Listed here are 8 crystals that contain molybdenum with their band gaps. These are calculated values, obtained with PBE in PySCF 2.15.1, not measurements. Before these calculations, the structures had been relaxed with another method, PBE+D3(BJ). The mean atomic mass is not a result of the calculations. It follows directly from the chemical formula.

```
crystal            band gap (eV)  mean atomic mass (u)
ZrMoTeO8 (P3m1)              3.2                  40.3
MoSnTeO8 (P3m1)              1.5                  42.8
MoS2 (R3m)                   0.8                  53.4
Mo4Se7S (Pm)                 0.7                  80.7
ReMoSe2S2 (P-6m2)            0.0                  84.0
WMo2SnSe8 (P-6m2)            0.0                  93.9
MoTeSe (P2_1/m)              0.0                 100.8
ReMoS4 (Pmmn)                0.0                  68.4
```

The mean atomic mass and the band gap tend to run in opposite directions here. Where the mean atomic mass is higher, the band gap is mostly smaller. One exception is Mo4Se7S. Its mean atomic mass is higher than that of ReMoS4 (80.7 u against 68.4 u), yet its band gap is larger (0.7 eV against 0.0 eV). Averaged over the 3 crystals that contain tellurium, the band gap is 1.6 eV, compared with 0.3 eV for the rest.